## Overview of substitution energy, change in volume per atom and distance to the site's neighbours in point defects in crystals that contain oxygen

The table below lists the substitution energy, change in volume per atom and distance to the site's neighbours of 8 point defects in crystals that contain oxygen, all calculated with SevenNet-0 in SevenNet.

| crystal | crystal structure | defect | substitution energy (eV) | change in volume (%) | mean distance to neighbours (Å) |
|---|---|---|---|---|---|
| LiNbO3 | R3c | Pb-doped, cell of 40 atoms | 3.0 | 5.37 | 2.521 |
| Sc2O3 | C2/m | F-doped, cell of 30 atoms | -0.1 | 1.08 | 2.337 |
| Ba2TiRuO6 | P4/mmm | Bi-doped, cell of 40 atoms | 7.0 | 4.83 | 2.242 |
| PtO | P4_2/mmc | Au-doped, cell of 32 atoms | 0.6 | 0.84 | 2.241 |
| ZrO2 | P4_2/nmc | F-doped, cell of 24 atoms | 0.5 | 0.64 | 2.166 |
| ZnGa2O4 | spinel | Sb-doped, cell of 28 atoms | 3.1 | 4.76 | 2.150 |
| SnSiO4 | Cmmm | F-doped, cell of 24 atoms | 0.8 | 2.04 | 1.879 |
| CaCdC2O6 | R-3 | Si-doped, cell of 40 atoms | -2.0 | 1.71 | 1.578 |

The substitution energy spans from -2.0 eV for Si-doped CaCdC2O6 up to 7.0 eV for Bi-doped Ba2TiRuO6. As a rule of thumb for this set, the higher the substitution energy, the larger the change in volume per atom, with some exceptions. An example that goes the other way: the substitution energy of Au-doped PtO (0.6 eV) is higher than that of Si-doped CaCdC2O6 (-2.0 eV), and still Au-doped PtO has a smaller change in volume per atom, 0.84 % compared with 1.71 %.

We treat the defects as neutral and take the pure elements as the source and sink for added or removed atoms.